Films with (001) faces: density of states near the Fermi level, mean nearest-neighbour distance and work function

Below are the density of states near the Fermi level, mean nearest-neighbour distance and work function of 18 films with (001) faces. The values are results of PBE calculations carried out with GPAW.

| crystal | crystal structure | film | DOS within 0.2 eV of the Fermi level (states/eV per atom) | mean nearest-neighbour distance (Å) | work function (eV) |
|---|---|---|---|---|---|
| Ti(001) | fcc | 6.2 Å | 2.322 | 2.81 | 3.92 |
| Pt(001) | fcc | 9.9 Å | 1.880 | 2.78 | 5.65 |
| NiPd2RuGe2(001) | P-4m2 | 6.5 Å | 1.188 | 2.56 | 4.65 |
| VPt2(001) | – | 13 Å, Pt at the surface | 1.167 | 2.70 | 5.21 |
| Fe(001) | – | 10 Å, Fe at the surface | 1.160 | 2.45 | 3.88 |
| TiRuSi(001) | Pnma | 14.5 Å | 0.821 | 2.47 | 3.60 |
| HfSi(001) | Pnma | 7.9 Å | 0.765 | 2.56 | 4.03 |
| InSb2(001) | – | 7 Å, Sb at the surface | 0.758 | 3.33 | 4.56 |
| W3Mo4(001) | C2/m | 15.7 Å | 0.736 | 2.67 | 3.80 |
| NbV2Si6(001) | C222 | 12.9 Å | 0.660 | 2.50 | 4.22 |
| Ta4Nb2V3C9(001) | – | 14 Å, Nb at the surface | 0.581 | 2.13 | 3.70 |
| Li(001) | fcc | 17.2 Å | 0.514 | 3.04 | 3.13 |
| HfWMoSi6(001) | – | 10 Å, Hf at the surface | 0.448 | 2.56 | 4.25 |
| Co2MoB4(001) | Immm | 12.4 Å | 0.416 | 1.94 | 5.00 |
| Ga(001) | Cmce | 7.0 Å | 0.406 | 2.76 | 4.12 |
| CuSb(001) | – | 7 Å, Sb at the surface | 0.371 | 2.53 | 3.50 |
| ZnGa3Au4(001) | – | 13 Å, Zn at the surface | 0.316 | 2.62 | 4.22 |
| ScSb(001) | – | 12 Å, Sc at the surface | 0.176 | 2.90 | 4.31 |

Of all crystals in the table, InSb2(001) has the largest mean nearest-neighbour distance, at 3.33 Å. Co2MoB4(001) has the smallest, at 1.94 Å. Comparing the work function with the mean nearest-neighbour distance for these crystals gives no clear relation. For NiPd2RuGe2(001) and InSb2(001), the work function is nearly the same (4.65 eV, 4.56 eV), whereas the mean nearest-neighbour distance is 2.56 Å for NiPd2RuGe2(001) and 3.33 Å for InSb2(001).